## Films with (11-20) faces that contain fluorine: electron affinity, ionisation energy and minimum direct gap

Here are the electron affinity, ionisation energy and minimum direct gap for 15 films with (11-20) faces that contain fluorine. All values were calculated with HSE06@PBE, using GPAW. The structures used here come from an earlier relaxation with PBE, not with the method used for these values.

```
crystal         crystal structure                    film  electron affinity (eV)  ionisation energy (eV)  minimum direct gap (eV)
CsBiF6(11-20)                 R-3                   4.1 Å                    5.92                   11.24                      5.3
BaGeF6(11-20)                R-3m                   7.5 Å                    2.89                   10.98                      8.1
LiHF2(11-20)                 R-3m                   9.1 Å                    1.02                   10.62                      9.6
LuF3(11-20)                 P-3m1                   5.8 Å                    1.37                   10.53                      9.2
NaInF4(11-20)                R-3m                   3.9 Å                    3.32                   10.24                      7.1
RbKGeF6(11-20)               P3m1                   8.8 Å                    2.31                    9.84                      7.5
KNaY2F8(11-20)                  –  8 Å, Na at the surface                    1.22                    9.75                      8.6
CaClF(11-20)             P6_3/mmc                   3.9 Å                    1.94                    9.27                      7.3
CsKY2F8(11-20)                  –  8 Å, Cs at the surface                    0.79                    9.12                      8.4
BaCaF4(11-20)                R-3m                   4.2 Å                    0.93                    8.64                      7.7
BaSrF4(11-20)                R-3m                   6.5 Å                    0.80                    7.97                      7.2
Ca2ClF3(11-20)                R3m                   7.8 Å                    1.24                    7.75                      6.5
CsRbF2(11-20)                R-3m                   8.4 Å                    0.74                    6.94                      6.2
CaIF(11-20)              P6_3/mmc                  11.0 Å                    1.83                    6.55                      4.7
Cs2HF(11-20)                 R-3m                   6.6 Å                    0.73                    3.82                      3.1
```

The ionisation energy ranges from 3.82 eV for Cs2HF(11-20) to 11.24 eV for CsBiF6(11-20). As a rule, a larger electron affinity goes with a higher ionisation energy in this table, with some exceptions. CaClF(11-20) and LiHF2(11-20) go against this. The electron affinity of CaClF(11-20) is larger (1.94 eV against 1.02 eV), but its ionisation energy is lower than that of LiHF2(11-20) (9.27 eV against 10.62 eV). CsRbF2(11-20) and Cs2HF(11-20) have nearly the same electron affinity (0.74 eV and 0.73 eV), but clearly different ionisation energies: 6.94 eV against 3.82 eV.